The table covers 12 crystals that contain aluminium. Its columns give the volume per atom, estimated Vickers hardness, density and formation energy, as calculated with SevenNet-l3i5 in SevenNet.

| crystal | volume per atom (Å³) | estimated Vickers hardness (GPa) | density (g/cm³) | formation energy (eV/atom) |
|---|---|---|---|---|
| Al2B2SbAs3 (Cm) | 19.49 | 5.0 | 4.495 | -0.02 |
| AlIn2P2N (Imm2) | 19.99 | 4.5 | 4.604 | -0.24 |
| AlGa4As4N (I-4m2) | 20.80 | 4.1 | 4.946 | -0.24 |
| Al3Ga2In2P7 (I-4m2) | 22.37 | 5.7 | 3.536 | -0.46 |
| Al4SbP3 (Amm2) | 22.86 | 5.1 | 2.929 | -0.47 |
| Al2InAsP2 (P3m1) | 23.37 | 4.9 | 3.620 | -0.44 |
| Al2In2As3P (Amm2) | 25.67 | 4.4 | 4.362 | -0.38 |
| Al2SbAs (P3m1) | 26.95 | 3.5 | 3.861 | -0.30 |
| Al2SbAs (R3m) | 27.08 | 3.5 | 3.842 | -0.30 |
| AlGa2InSb3As (Cm) | 29.79 | 2.7 | 5.028 | -0.17 |
| Al2GaInSb4 (R3m) | 31.65 | 2.4 | 4.759 | -0.14 |
| AlGa2In2Sb5 (P1) | 32.40 | 2.4 | 5.151 | -0.14 |

Most crystals with a larger volume per atom show a lower estimated Vickers hardness. Compare Al4SbP3 and AlIn2P2N. The volume per atom is 22.86 Å³ for Al4SbP3 and 19.99 Å³ for AlIn2P2N. The estimated Vickers hardness is 5.1 GPa for Al4SbP3 and 4.5 GPa for AlIn2P2N. So Al4SbP3 has the larger volume per atom but the higher estimated Vickers hardness. Al2InAsP2 and AlGa4As4N likewise depart from the pattern. Although Al2InAsP2 has a larger volume per atom (23.37 Å³ versus 20.80 Å³), its estimated Vickers hardness is higher (4.9 GPa versus 4.1 GPa).